## Calculated bulk modulus, elastic constant C11 and longitudinal speed of sound of crystals of space group P4/mmm

Here we compare 16 crystals of space group P4/mmm in terms of their bulk modulus, elastic constant C11 and longitudinal speed of sound. The values were computed with SevenNet-0, using SevenNet.

| crystal | bulk modulus (GPa) | C11 (GPa) | longitudinal speed of sound (km/s) |
|---|---|---|---|
| Ni2W3 | 297.42 | 416.6 | 4.7 |
| TaNbW2 | 251.77 | 310.8 | 4.5 |
| NbMo3 | 238.85 | 286.4 | 5.5 |
| LaAl2BiO6 | 197.57 | 309.8 | 6.7 |
| TaAlCo2 | 186.46 | 222.5 | 4.8 |
| Al4Ni3Ru | 178.67 | 202.0 | 6.0 |
| NaLaHf2O6 | 170.73 | 310.1 | 6.1 |
| Zr2TeN | 142.97 | 196.3 | 5.6 |
| TiZn2Co | 142.64 | 165.6 | 5.3 |
| Ca2SnPbO6 | 126.08 | 211.3 | 6.0 |
| Sr2ScBiO6 | 116.08 | 245.4 | 5.6 |
| SrSnSO2 | 104.73 | 218.6 | 5.9 |
| Ca2SO | 67.25 | 129.7 | 6.8 |
| Zn2TeSe | 63.19 | 99.5 | 3.9 |
| Ca2SbF | 43.14 | 65.1 | 4.4 |
| NaInO | 43.09 | 59.7 | 4.0 |

The elastic constant C11 is highest for Ni2W3 (416.6 GPa) and lowest for NaInO (59.7 GPa). The elastic constant C11 and the bulk modulus broadly go together: where the elastic constant C11 is higher, the bulk modulus is usually higher as well.

One exception is Sr2ScBiO6: its elastic constant C11 of 245.4 GPa is higher than that of Al4Ni3Ru (202.0 GPa), but its bulk modulus, 116.08 GPa, is lower than the 178.67 GPa of Al4Ni3Ru. A useful split is between the 3 crystals that contain calcium and the others. The mean elastic constant C11 is 135.4 GPa for the former and 234.1 GPa for the latter.

It should be kept in mind that some of these crystals exist only on paper. The calculations do not show whether each of them can actually be made.